Listed here are 12 aluminium vacancies together with their outward shift of the neighbours and maximum shift of a host atom, which were obtained from EAM calculations in LAMMPS.

| crystal | crystal structure | defect | mean outward shift of neighbours (Å) | max. shift of a host atom (Å) |
|---|---|---|---|---|
| AlCu | C2/m | Al vacancy (next to 3 Al and 8 Cu), cell of 29 atoms | -0.149 | 0.65 |
| Al5Co2 | P6_3/mmc | Al vacancy (next to 6 Al and 6 Co), cell of 27 atoms | -0.102 | 0.17 |
| Al5Co | P2/m | Al vacancy (next to 8 Al and 4 Co), +2% biaxial strain in the (001) plane, cell of 23 atoms | -0.060 | 0.15 |
| Al7Cu | Cmmm | Al vacancy (next to 11 Al and 1 Cu), cell of 31 atoms | -0.070 | 0.12 |
| Al3Ni | Pmmm | Al vacancy (next to 10 Al and 2 Ni), cell of 31 atoms | -0.048 | 0.10 |
| Al4Cu | Immm | Al vacancy (next to 11 Al and 1 Cu), cell of 34 atoms | -0.054 | 0.09 |
| Al2Cu | I4/mcm | Al vacancy, cell of 23 atoms | -0.016 | 0.08 |
| Al3Ag | C2/m | Al vacancy (next to 4 Ag and 8 Al), cell of 35 atoms | -0.061 | 0.08 |
| Al4Ni | R-3m | Al vacancy (3-fold site), cell of 34 atoms | -0.054 | 0.06 |
| TiAl2 | I4_1/amd | Al vacancy (next to 6 Al and 6 Ti), cell of 23 atoms | -0.013 | 0.04 |
| Al | fcc | Al vacancy, cell of 26 atoms | -0.037 | 0.04 |
| TiAl | P4/mmm | Al vacancy, cell of 31 atoms | -0.013 | 0.02 |

Crystals with a larger outward shift of the neighbours tend to have a smaller maximum shift of a host atom. Compared with the Al vacancy in Al3Ag, the Al vacancy in Al3Ni has a larger outward shift of the neighbours (-0.048 Å vs. -0.061 Å) and still a larger maximum shift of a host atom (0.10 Å vs. 0.08 Å), contrary to the trend. Among these crystals, the Al vacancy in AlCu has the largest maximum shift of a host atom, 0.65 Å, and the Al vacancy in TiAl the smallest maximum shift of a host atom, 0.02 Å.